### Point defects in crystals that contain oxygen: maximum atomic spin moment and gap between filled and empty levels

The table covers 7 point defects in crystals that contain oxygen. Its columns give the maximum atomic spin moment and gap between filled and empty levels, computed with r2SCAN in the unnamed plane-wave code.

```
crystal,crystal structure,defect,max. spin moment of an atom (μB),gap between filled and empty levels (eV)
LaNbO4,I4_1/a,25% Hf,0.1,0.000
KBi2SbO6,R3,"K vacancy, cell of 39 atoms",0.1,0.296
SrRuTeO6,P312,"F-doped, cell of 27 atoms",1.1,0.338
ScAlGaInO6,R3,"Pb-doped, cell of 40 atoms",0.2,0.342
Ta2O5,Cmmm,"Fe-doped, cell of 28 atoms",2.2,0.551
LiAlO2,P4_12_12,"Co-doped, cell of 32 atoms",2.8,0.903
Ga2O3,R-3c,16.7% N,0.6,1.117
```

Crystals with a larger gap between filled and empty levels tend to have a larger maximum atomic spin moment as well. The rule is not strict. Ga2O3 with 16.7% N is an exception. Its gap between filled and empty levels is larger than that of Fe-doped Ta2O5 (1.117 eV against 0.551 eV). Yet its maximum atomic spin moment is smaller: 0.6 μB against 2.2 μB.